### Fermi velocity and density of states near the Fermi level calculated for crystals of space group Amm2

For 11 crystals of space group Amm2 we have calculated the Fermi velocity and density of states near the Fermi level with PBE, using FLEUR, and the results are collected in the following table. The crystal structures had been relaxed beforehand with another method, PBEsol. The mean atomic mass in the table is not a result of the calculations. It follows directly from the formula.

| crystal | mean Fermi velocity (×10⁵ m/s) | DOS within 0.2 eV of the Fermi level (states/eV per atom) | mean atomic mass (u) |
|---|---|---|---|
| Ga3Au | 10.438 | 0.356 | 101.53 |
| SrCdSn2 | 7.034 | 0.378 | 109.36 |
| SnPbSbCl | 6.981 | 0.328 | 120.78 |
| CaCdSn2 | 6.859 | 0.391 | 97.48 |
| BaCdSn2 | 6.024 | 0.441 | 121.79 |
| BaCdPb2 | 5.768 | 0.416 | 166.03 |
| Ca2CdSb | 4.816 | 0.288 | 78.58 |
| MnWC2 | 3.903 | 0.438 | 65.70 |
| Ca2GaSb | 3.456 | 0.648 | 67.91 |
| ScNbSi2 | 3.258 | 0.706 | 48.51 |
| Hf2NiCu | 2.197 | 0.972 | 119.80 |

A higher Fermi velocity mostly goes together with a lower density of states near the Fermi level in this table, although some crystals depart from this. Compare SrCdSn2 with Ca2CdSb. The Fermi velocity is 7.034 ×10⁵ m/s for SrCdSn2 and 4.816 ×10⁵ m/s for Ca2CdSb, so that of SrCdSn2 is higher. Even so, the density of states near the Fermi level of SrCdSn2, 0.378 states/eV per atom, is higher than that of Ca2CdSb, 0.288 states/eV per atom. Consider the series CaCdSn2 0.391 states/eV per atom, SrCdSn2 0.378 states/eV per atom, BaCdSn2 0.441 states/eV per atom. One element is replaced by the next one down its group, but the density of states near the Fermi level does not change in one direction throughout.